The table lists density and mean nearest-neighbour distance for 10 crystals of space group I4/mmm, calculated with MACE-MPA-0 in MACE.

| crystal | density (g/cm³) | mean nearest-neighbour distance (Å) |
|---|---|---|
| CaLi2 | 1.079 | 3.1595 |
| BaMn2Sb2 | 6.228 | 2.8816 |
| CuAu2 | 15.697 | 2.7140 |
| BaCu2S2 | 5.518 | 2.5920 |
| ThFe2Si2 | 8.500 | 2.4547 |
| CaS2 | 2.291 | 2.3929 |
| Sr3Hf2O7 | 6.767 | 2.2011 |
| Ga3InN4 | 7.427 | 2.1306 |
| Li2PdH4 | 3.002 | 1.8267 |
| Li2CN2 | 1.540 | 1.5664 |

The mean nearest-neighbour distance ranges from 1.5664 Å for Li2CN2 to 3.1595 Å for CaLi2. No clear link between the mean nearest-neighbour distance and the density is visible here.